### Crystals that contain tellurium: minimum direct gap and Debye temperature

For 10 crystals that contain tellurium, the minimum direct gap and Debye temperature were calculated with r2SCAN in GPAW and are given in the table.

| crystal | minimum direct gap (eV) | elastic Debye temperature (K) |
|---|---|---|
| CdTe (P3_121) | 0.738 | 180.66 |
| AlGaAg2Te4 (I-4) | 1.170 | 191.87 |
| CdTe (P6_422) | 0.738 | 180.55 |
| Li2Ga2TeS3 (C2) | 3.005 | 288.58 |
| Mg3ZnTeSe2S (Amm2) | 1.438 | 258.30 |
| HgCdTe2 (P3m1) | 0.266 | 146.12 |
| ZnCd3Te4 (P-43m) | 1.291 | 176.79 |
| ZnTe (P6_422) | 1.042 | 249.47 |
| Cd2HgTe2Se (I-4m2) | 0.419 | 156.94 |
| MgSnPbTe3 (P3m1) | 0.840 | 204.08 |

- Among the crystals listed, the Debye temperature is highest for Li2Ga2TeS3 at 288.58 K and lowest for HgCdTe2 at 146.12 K.
- Crystals with a higher Debye temperature tend to have a larger minimum direct gap as well.
- This does not hold for MgSnPbTe3 and ZnCd3Te4. The Debye temperature of MgSnPbTe3 is higher, 204.08 K against 176.79 K, while its minimum direct gap is smaller, 0.840 eV against 1.291 eV.

The calculations do not indicate whether each crystal can be made, and some of those listed exist only on paper.